**Crystals that contain tantalum: mean nearest-neighbour distance, density and density of states near the Fermi level**

PBE calculations in CP2K 2026.2 gave the mean nearest-neighbour distance, density and density of states near the Fermi level listed here for 9 crystals that contain tantalum. Mean atomic masses come from the formulas, not from the calculations.

| crystal | structure | mean nearest-neighbour distance (Å) | density (g/cm³) | DOS within 0.2 eV of the Fermi level (states/eV per atom) | mean atomic mass (u) |
|---|---|---|---|---|---|
| HfTaCN | P4/mmm | 2.242 | 14.09 | 0.3 | 96 |
| TaSnS8 | P422 | 2.238 | 4.11 | 0.2 | 56 |
| TiTa3C4 | Cmmm | 2.209 | 12.22 | 0.3 | 80 |
| Ta3W | P4/mmm | 2.833 | 17.23 | 1.1 | 182 |
| Ta2NbC3 | P-6 | 2.163 | 11.13 | 0.7 | 82 |
| Ta2F | Fmmm | 2.080 | 13.02 | 0.7 | 127 |
| HfTaPb2O6 | P4/mmm | 2.200 | 10.44 | 0.4 | 87 |
| TaC2 | P6/mmm | 2.042 | 12.49 | 0.5 | 68 |
| TaMo4 | R-3m | 2.700 | 11.16 | 0.8 | 113 |

- At 1.1 states/eV per atom, the density of states near the Fermi level of Ta3W is the highest in the table. At 0.2 states/eV per atom, that of TaSnS8 is the lowest.
- A higher density of states near the Fermi level tends to go with a higher mean atomic mass.
- Not all crystals follow this. TaC2 has a higher density of states near the Fermi level than HfTaCN (0.5 states/eV per atom against 0.3 states/eV per atom) but a lower mean atomic mass (68 u against 96 u).